A survey of films with (10-10) faces: computed ionisation energy, electron affinity and band gap

Gathered in the table are 14 films with (10-10) faces, together with their ionisation energy, electron affinity and band gap as calculated with GPAW using HSE06@PBE. All crystals were first relaxed at the r2SCAN level, and these structures were then used throughout.

```
crystal          crystal structure              film  ionisation energy (eV)  electron affinity (eV)  band gap (eV)
MgO(10-10)                wurtzite            14.3 Å                     6.7                   2.204          4.530
BeS(10-10)                wurtzite            17.7 Å                     7.0                   2.458          4.526
AlN(10-10)                wurtzite            10.8 Å                     6.5                   2.583          3.955
LaYO3(10-10)                   R32             5.2 Å                     5.2                   1.513          3.697
SiC(10-10)                wurtzite  13.4 Å, H-capped                     5.5                   1.926          3.584
ZnPbSeS(10-10)              P6_3mc             6.8 Å                     5.9                   3.186          2.726
AlP(10-10)                wurtzite             6.7 Å                     6.2                   3.569          2.666
NaLaTe2(10-10)                R-3m             6.6 Å                     4.7                   2.492          2.177
ZnS(10-10)                  P6_3mc             7.7 Å                     5.8                   3.772          2.064
Cd2SeS(10-10)               P6_3mc             7.3 Å                     6.3                   4.398          1.881
GaAs(10-10)               wurtzite            10.3 Å                     5.2                   3.602          1.644
SiSn(10-10)               wurtzite   7.3 Å, H-capped                     4.9                   3.360          1.531
CdS(10-10)               NiAs type            13.2 Å                     6.3                   5.040          1.272
Pb6Te5Se(10-10)              P-3m1             3.9 Å                     4.8                   3.884          0.908
```

The largest electron affinity in the set belongs to CdS(10-10) (5.040 eV), and the smallest to LaYO3(10-10) (1.513 eV). In most of these crystals a larger band gap is matched by a smaller electron affinity, although this holds as a tendency rather than a rule.

A counterexample is provided by ZnS(10-10), whose band gap is larger than that of SiSn(10-10) (2.064 eV against 1.531 eV) while its electron affinity is larger (3.772 eV against 3.360 eV). A similar exception appears for MgO(10-10) and LaYO3(10-10). Here MgO(10-10) shows the larger band gap (4.530 eV versus 3.697 eV), and yet the electron affinity of MgO(10-10), 2.204 eV, is larger than the 1.513 eV obtained for LaYO3(10-10). A mean electron affinity of 3.771 eV is found for the 5 crystals that contain sulfur, whereas the others reach an average of 2.793 eV.